Results for crystals of three elements: net spin moment per atom, mean nearest-neighbour distance and density

The following table holds the net spin moment per atom, mean nearest-neighbour distance and density of 7 crystals of three elements. Each value was obtained from a vdW-DF-cx calculation in SIESTA.

```
crystal                net moment per atom (μB)  mean nearest-neighbour distance (Å)  density (g/cm³)
Nb3MoS8 (P-6m2)                             0.0                               2.4619             4.64
VMoS4 (P-6m2)                               0.1                               2.3843             4.42
ScVF6 (P-31m)                               0.2                               1.9701             2.98
MgCoF4 (Cmmm)                               0.5                               2.0164             3.80
MnBi2Te4 (R-3m)                             0.7                               3.0043             7.36
TiMnCo2 (Heusler)                           1.2                               2.4962             7.65
MnAuSb (half-Heusler)                       1.5                               2.7782             9.40
```

The density ranges from 2.98 g/cm³ for ScVF6 to 9.40 g/cm³ for MnAuSb. Where the mean nearest-neighbour distance is larger, the density is usually higher too. Compare MnBi2Te4 with TiMnCo2. The mean nearest-neighbour distance is 3.0043 Å for MnBi2Te4 and 2.4962 Å for TiMnCo2. The density, however, is 7.36 g/cm³ for MnBi2Te4 and 7.65 g/cm³ for TiMnCo2, so it is lower for MnBi2Te4.